# Crystals that contain tantalum: mean nearest-neighbour distance and density

The table covers 14 crystals that contain tantalum. Each row gives the mean nearest-neighbour distance and density as calculated with SevenNet-0 in SevenNet.

```
crystal,structure,mean nearest-neighbour distance (Å),density (g/cm³)
TaW,CsCl type,2.8104,17.7
NaLiTa2O6,P4/mmm,2.1507,6.5
TaNb2VO10,Pm,1.8919,4.9
TaSb3O8F4,Fmmm,1.9488,5.1
HfTiTaO6,Imm2,2.1278,9.0
LuTa2AlO8,Immm,1.9746,8.1
Li2TaVO6,R3,1.8915,5.5
Li2TaNbP2I2,P-6m2,2.5896,6.3
LaTaSn2O6,C2/m,2.1047,6.8
K2TaNbO6,Pmm2,2.1150,5.6
ScTaO4,C2/m,1.9510,5.7
TaFePb2O6,P4/mmm,2.1416,9.4
TaN,I4_1md,2.2385,14.7
YTaSi2O8,I-4,1.7479,6.2
```

There is a tendency for the mean nearest-neighbour distance to be larger where the density is higher. HfTiTaO6 has a higher density than Li2TaNbP2I2 (9.0 g/cm³ vs. 6.3 g/cm³), yet the mean nearest-neighbour distance of HfTiTaO6 is smaller: 2.1278 Å vs. 2.5896 Å. The mean nearest-neighbour distance ranges from 1.7479 Å for YTaSi2O8 up to 2.8104 Å for TaW.